The table below lists the band gaps of 15 crystals that contain gallium, calculated with PBE in ABINIT. Structural relaxation was done beforehand, with LDA. Note the mean atomic mass column: it comes straight from the formula rather than from the calculations.

| crystal | structure | mean atomic mass (u) | band gap (eV) |
|---|---|---|---|
| Al5GaN6 | R3 | 24.1 | 3.9 |
| GaAlN2 | Pm | 31.2 | 3.1 |
| GaAlN2 | P3m1 | 31.2 | 3.0 |
| Al2GaInO6 | Cm | 33.5 | 2.8 |
| Al2Ga2InN5 | R3m | 37.8 | 1.9 |
| Al2Ga2InP5 | Imm2 | 46.3 | 1.5 |
| BaGaO2F | P4/mmm | 51.6 | 1.4 |
| Ga3SbAsP | Imm2 | 72.8 | 0.5 |
| GaInAg2Te4 | I-4 | 113.8 | 0.4 |
| AlGa2InSb4 | Cm | 96.0 | 0.2 |
| GaInSb2 | P3m1 | 107.0 | 0.0 |
| RbGaCuP2 | P-4m2 | 56.1 | 0.0 |
| Ga3AsPN | P3m1 | 54.8 | 0.0 |
| RbGaCuAs2 | P-4m2 | 73.7 | 0.0 |
| Ga2InSb2As | I-4m2 | 95.5 | 0.0 |

Crystals with a larger band gap tend to have a lower mean atomic mass, although the trend is not perfect. The trend does not hold everywhere. Compare GaInAg2Te4 and RbGaCuP2, with a band gap of 0.4 eV and 0.0 eV respectively. Although GaInAg2Te4 has the larger band gap, its mean atomic mass of 113.8 u is higher than the 56.1 u found for RbGaCuP2. The 7 crystals that contain aluminium have a mean band gap of 2.3 eV, compared with 0.3 eV for the others.